For 9 crystals that contain arsenic, the bulk modulus, longitudinal speed of sound and density were calculated with PET-OMat-S using UPET, and the results are collected in the following table. The column for mean atomic mass comes from the chemical formula alone and not from the calculations.

| crystal | bulk modulus (GPa) | mean atomic mass (u) | longitudinal speed of sound (km/s) | density (g/cm³) |
|---|---|---|---|---|
| MgSiAs2 (Pna2_1) | 57.24 | 50.6 | 5.2 | 3.5 |
| Sr3As2 (R-3c) | 30.32 | 82.5 | 3.7 | 3.6 |
| Al2Ga2SbAs2P (Ama2) | 61.17 | 62.0 | 5.1 | 4.2 |
| NaZnAs (P4/nmm) | 34.27 | 54.4 | 3.8 | 4.3 |
| Zn3Ga3Sb2AsS3 (Cm) | 53.27 | 68.3 | 4.5 | 4.7 |
| In5Sb2AsP2 (Cm) | 45.67 | 95.4 | 3.9 | 5.1 |
| Mg2Hg2GePb3As8 (C2) | 43.50 | 109.0 | 3.3 | 6.1 |
| Ni3PtAs8 (R-3) | 116.95 | 80.9 | 4.9 | 8.0 |
| TaNb3Sb2As2 (Pmm2) | 143.22 | 106.6 | 5.1 | 9.0 |

The longitudinal speed of sound and the bulk modulus tend to rise together: most crystals with a higher longitudinal speed of sound also have a higher bulk modulus. The comparison of MgSiAs2 with Ni3PtAs8 runs against this pattern. Although MgSiAs2 has a higher longitudinal speed of sound (5.2 km/s versus 4.9 km/s), its bulk modulus of 57.24 GPa is lower than that of Ni3PtAs8 (116.95 GPa). The longitudinal speed of sound ranges from 3.3 km/s for Mg2Hg2GePb3As8 to 5.2 km/s for MgSiAs2.